**Table of effective electron mass and birefringence for crystals that contain oxygen**

Calculations with PBEsol in Quantum ESPRESSO provided the effective electron mass and birefringence of the 6 crystals that contain oxygen in the table. The mean atomic mass is not a calculated result but follows directly from the chemical formula.

| crystal | electron mass (mₑ) | mean atomic mass (u) | birefringence, extraordinary less ordinary index |
|---|---|---|---|
| Cu4SO (P-43m) | 0.166 | 50.37 | 0.0000 |
| SnO2 (Fd-3m) | 0.246 | 50.24 | 0.0000 |
| SnSiO4 (I4_1/amd) | 0.272 | 35.13 | 0.0149 |
| ZrO2 (I4_1/amd) | 0.609 | 41.07 | -0.0479 |
| ZrTiO4 (I4_1md) | 1.117 | 33.85 | 0.1743 |
| Ba2H3NO6 (P-62m) | 3.299 | 32.31 | -0.0503 |

Among the listed crystals, the effective electron mass is largest for Ba2H3NO6 (3.299 mₑ) and smallest for Cu4SO (0.166 mₑ). The mean atomic mass tends to decrease as the effective electron mass increases: crystals whose effective electron mass is larger mostly have a lower mean atomic mass. An exception is ZrO2: its effective electron mass is larger than that of SnSiO4 (0.609 mₑ against 0.272 mₑ), yet its mean atomic mass is higher (41.07 u against 35.13 u).